Listed here are 10 point defects in crystals that contain titanium together with their distance to the site's neighbours, density of states near the Fermi level and change in volume per atom. The values were computed with r2SCAN in VASP 6.6.1.

| crystal | crystal structure | defect | mean distance to neighbours (Å) | DOS within 0.4 eV of the Fermi level (states/eV per atom) | change in volume (%) |
|---|---|---|---|---|---|
| Ti3GeC2 | P6_3/mmc | 8.33% B | 2.189 | 0.283 | 0.7 |
| TiNbC2 | R-3m | Ta-doped, cell of 28 atoms | 2.206 | 0.311 | 0.7 |
| ZrTiSi2 | Pmn2_1 | 12.5% Ta | 2.666 | 0.336 | 0.0 |
| ZrTi2TaSi8 | Pmm2 | 3.12% Sb | 2.717 | 0.353 | 1.7 |
| Ti4CN3 | R-3m | 8.33% O | 2.200 | 0.362 | 0.3 |
| Ti4NbC2N3 | R3m | 16.7% O | 2.232 | 0.396 | 0.5 |
| TiB | Pnma | W-doped, cell of 32 atoms | 2.370 | 0.450 | -0.6 |
| TiNbN2 | I4_1/amd | 25% Ta | 2.157 | 0.454 | 0.0 |
| Ti2Rh | I4/mmm | 10% Nb | 2.912 | 0.563 | 1.0 |
| Ti8N5 | P-4m2 | F-doped, cell of 26 atoms | 2.213 | 0.595 | 1.1 |

Within this set, the distance to the site's neighbours gives no clear indication of the density of states near the Fermi level. A mean density of states near the Fermi level of 0.338 states/eV per atom is found for the 4 crystals that contain carbon, and one of 0.459 states/eV per atom for the others.